Below are the distance to the site's neighbours and change in volume per atom of 15 point defects in crystals that contain tantalum. None of these values is measured: each was calculated with PET-OMat-S, using UPET.

```
crystal     crystal structure                      defect  mean distance to neighbours (Å)  change in volume (%)
HfTaC2                   R-3m  Nb-doped, cell of 28 atoms                            2.270                 0.131
Ta3NbC3                   R3m                    8.33% Sn                            2.343                 1.350
Ta4As3P                    C2                    16.7% Ge                            2.654                 0.518
Ti3TaSi4                 Pmmm                    6.25% As                            2.867                 1.061
TaSiC2                   P3m1                     6.25% P                            2.297                 2.998
Ta3SiC2              P6_3/mmc                       25% B                            2.255                 1.465
Ta5Al2C3                 R-3m                      25% Ge                            2.938                -0.405
Ta3AlC2              P6_3/mmc                     8.33% N                            2.225                -0.297
Ta2O5                    Pbam   W-doped, cell of 28 atoms                            1.941                -1.540
Ta2Nb4AsP5               Imm2                    12.5% Zr                            2.603                 1.145
TaC                 rock salt   V-doped, cell of 32 atoms                            2.207                -0.905
Na2TaNbO6                  C2                      25% Hg                            2.746                 5.598
TaNbSi3C5                P3m1                       20% N                            1.939                -1.608
TaNbC                    P3m1                     11.1% V                            2.114                -1.139
Zr2Ta5C7                 C2/m   W-doped, cell of 28 atoms                            2.255                -0.522
```

At the top of the range for distance to the site's neighbours is Ta5Al2C3 with 25% Ge, with 2.938 Å. At the bottom is TaNbSi3C5 with 20% N, with 1.939 Å. On the whole, the change in volume per atom is larger where the distance to the site's neighbours is larger.

Compare Ta5Al2C3 with 25% Ge with Ta3SiC2 with 25% B: Ta5Al2C3 with 25% Ge has the larger distance to the site's neighbours (2.938 Å against 2.255 Å) but the smaller change in volume per atom (-0.405 % against 1.465 %). The same is true of Ti3TaSi4 with 6.25% As and TaSiC2 with 6.25% P. With a distance to the site's neighbours of 2.867 Å, Ti3TaSi4 with 6.25% As sits above TaSiC2 with 6.25% P at 2.297 Å, yet the change in volume per atom of Ti3TaSi4 with 6.25% As (1.061 %) is smaller than that of TaSiC2 with 6.25% P (2.998 %). For the 10 crystals that contain carbon, the mean distance to the site's neighbours comes to 2.284 Å. For all other crystals it is 2.562 Å.